# Calculated volume per atom, density and band gap of crystals that contain indium

For 8 crystals that contain indium, the volume per atom, density and band gap are given in the following table. The values were obtained from calculations with HISS+SOC in the unnamed plane-wave code. No calculation is needed for the mean atomic mass, since it follows from the formula of each crystal.

```
crystal              volume per atom (Å³)  mean atomic mass (u)  density (g/cm³)  band gap (eV)
Al3Ga2InSb6 (P3m1)                 29.641                 88.81             4.98          0.647
Al5In3Sb4As4 (Cm)                  28.271                 79.13             4.65          0.790
Al5GaIn2Sb4As4 (P1)                27.566                 76.31             4.60          0.776
Al2InSb2P (P3m1)                   27.593                 73.88             4.45          0.423
Al5Ga2InSb4As4 (P1)                26.877                 73.49             4.54          0.753
Al3Ga2InAs6 (P3m1)                 23.413                 65.40             4.64          1.449
Al3Ga2InP6 (P3m1)                  20.991                 43.42             3.43          2.193
Al3Ga2InN6 (P3m1)                  11.319                 34.94             5.13          3.493
```

Of all crystals in the table, Al3Ga2InSb6 has the largest volume per atom, 29.641 Å³, while Al3Ga2InN6 has the smallest volume per atom, 11.319 Å³. It can be seen that mean atomic mass and volume per atom mostly rise together: the crystals with a higher mean atomic mass usually have a larger volume per atom. The trend does not hold everywhere. Compared with Al2InSb2P, Al5GaIn2Sb4As4 has a higher mean atomic mass (76.31 u against 73.88 u), but its volume per atom is smaller (27.566 Å³ against 27.593 Å³).